Results for crystals of space group P-3m1: minimum optical phonon frequency, maximum zone-centre phonon frequency without LO shift and volume per atom

For 10 crystals of space group P-3m1, the minimum optical phonon frequency, maximum zone-centre phonon frequency without LO shift and volume per atom were calculated with PBE+D3(BJ) using GPAW. The results are collected in the following table.

| crystal | min. optical phonon at Γ (cm⁻¹) | max. phonon at Γ, no LO shift (cm⁻¹) | volume per atom (Å³) |
|---|---|---|---|
| PtAs2 | 131 | 181.46 | 18.1 |
| ZrPtSe4 | 34 | 259.01 | 22.2 |
| MoSeS | 33 | 441.27 | 18.4 |
| ZrSnS4 | 31 | 354.26 | 22.0 |
| Ge2P2Te | 30 | 357.41 | 22.6 |
| HfPtSe4 | 29 | 228.17 | 22.4 |
| GeSnSe4 | 28 | 275.52 | 23.4 |
| GaInSeS | 20 | 314.73 | 25.2 |
| GaInTe2 | 18 | 246.94 | 32.4 |
| ZnCd2Br6 | 15 | 195.26 | 27.7 |

In general, the volume per atom is smaller where the minimum optical phonon frequency is higher, with some exceptions. One departure from the trend concerns ZrPtSe4 and MoSeS. With a minimum optical phonon frequency of 34 cm⁻¹, ZrPtSe4 lies above MoSeS at 33 cm⁻¹, but its volume per atom, 22.2 Å³, is larger than that of MoSeS, 18.4 Å³. The volume per atom ranges from 18.1 Å³ for PtAs2 to 32.4 Å³ for GaInTe2. Among the crystals in the table, 3 contain platinum. Their mean volume per atom is 20.9 Å³, while that of the rest is 24.5 Å³.